Table of band gap and effective hole mass for crystals that contain chlorine

This table collects calculated band gap and effective hole mass for 7 crystals that contain chlorine. The method throughout is LDA, and the program is GPAW 26.7.0.

```
crystal    structure  band gap (eV)  hole mass (mₑ)
CsPbBr2Cl     P4/mmm           1.14             0.1
CdSn2Cl6       P-31m           1.40             0.6
RbKPb2Cl6     P4/mmm           1.44             0.1
K4I2BrCl          Cm           3.79             1.0
K4I2BrCl      P2_1/m           3.80             1.0
BaClF         P4/nmm           5.08             1.4
Li4ClF3        Pm-3m           7.52             1.1
```

Broadly, the band gap follows the effective hole mass: a larger effective hole mass mostly goes with a larger band gap. One exception is CdSn2Cl6. Its effective hole mass is larger than that of RbKPb2Cl6 (0.6 mₑ against 0.1 mₑ), yet its band gap is smaller (1.40 eV against 1.44 eV).